**Calculated substitution energy and change in volume per atom for selenium-doped crystals that contain phosphorus**

This entry gives substitution energy and change in volume per atom for 8 selenium-doped crystals that contain phosphorus. The values come from PET-OMat-S calculations in UPET 0.3.1.

| crystal | crystal structure | defect | substitution energy (eV) | change in volume (%) |
|---|---|---|---|---|
| CdSiP2 | I-42d | Se-doped, cell of 32 atoms | 2.815 | 2.47 |
| Zr2Ge2PCl | P4mm | Se-doped, cell of 24 atoms | −0.681 | 1.26 |
| GaIn3P4 | Amm2 | Se-doped, +2.25% biaxial strain in the (001) plane, cell of 32 atoms | −0.382 | 0.84 |
| Ga5As4P | Imm2 | Se-doped, cell of 30 atoms | −0.132 | 0.82 |
| Ga5As3P2 | R3m | Se-doped, cell of 30 atoms | −0.090 | 0.81 |
| Ga2In6As7P | Pm | Se-doped, cell of 32 atoms | −0.493 | 0.70 |
| Ta2AsP | Imm2 | Se-doped, cell of 36 atoms | 0.990 | 0.61 |
| NbP | Imm2 | Se-doped, +0.75% biaxial strain in the (100) plane, cell of 36 atoms | 0.502 | 0.34 |

The substitution energy does not follow the change in volume per atom in any clear way in these data. Crystals that contain gallium number 4. On average their substitution energy is −0.274 eV. For the remaining crystals it is 0.906 eV. The energies listed assume neutral defects and the pure elements as the source and sink of atoms.